Computed minimum optical phonon frequency and Poisson's ratio for a set of crystals that contain lanthanum

The table below lists the minimum optical phonon frequency and Poisson's ratio of 16 crystals that contain lanthanum, all calculated with PBE in the unnamed plane-wave code.

| crystal | structure | min. optical phonon at Γ (cm⁻¹) | Poisson's ratio |
|---|---|---|---|
| CaLaTa2O6 | Fm-3m | −147.39 | 0.4192 |
| LaZnSbS | P4/nmm | 43.97 | 0.3547 |
| LaHf2CuO6 | P4/mmm | −137.00 | 0.3544 |
| CaLaBi2O6 | Fm-3m | −266.06 | 0.3401 |
| LaGaBi2O6 | R3 | 93.09 | 0.3343 |
| LaGaIn2O6 | R3 | 113.12 | 0.3274 |
| LaSc2AlO6 | R3 | 73.01 | 0.3175 |
| LaPtBi | half-Heusler | 80.41 | 0.3170 |
| LaAl2GaO6 | R3 | 120.10 | 0.2995 |
| KLaNb2O6 | P4/mmm | 43.21 | 0.2960 |
| CaLaFe2O6 | Fm-3m | −158.45 | 0.2775 |
| LaHS | P4/nmm | 93.23 | 0.2704 |
| La2YAl3O9 | P-3m1 | −174.73 | 0.2472 |
| KLaSn2O6 | Pmm2 | 14.59 | 0.2454 |
| LaY | P3m1 | 38.74 | 0.2404 |
| La2YAl3O9 | P4/mmm | −92.17 | 0.2273 |

The Poisson's ratio spans a range from 0.2273 for La2YAl3O9 (P4/mmm) to 0.4192 for CaLaTa2O6. No clear connection between the Poisson's ratio and the minimum optical phonon frequency emerges from these data.

The 3 crystals that contain yttrium have a mean Poisson's ratio of 0.2383, the others one of 0.3195. It is instructive to look at LaZnSbS and LaHf2CuO6. Their Poisson's ratio hardly differs (0.3547, 0.3544), but the minimum optical phonon frequency of LaZnSbS is 43.97 cm⁻¹ and that of LaHf2CuO6 is −137.00 cm⁻¹. One point about the table is easily missed by newcomers: a negative frequency denotes an imaginary one, and an imaginary frequency means the structure cannot be stable in this form.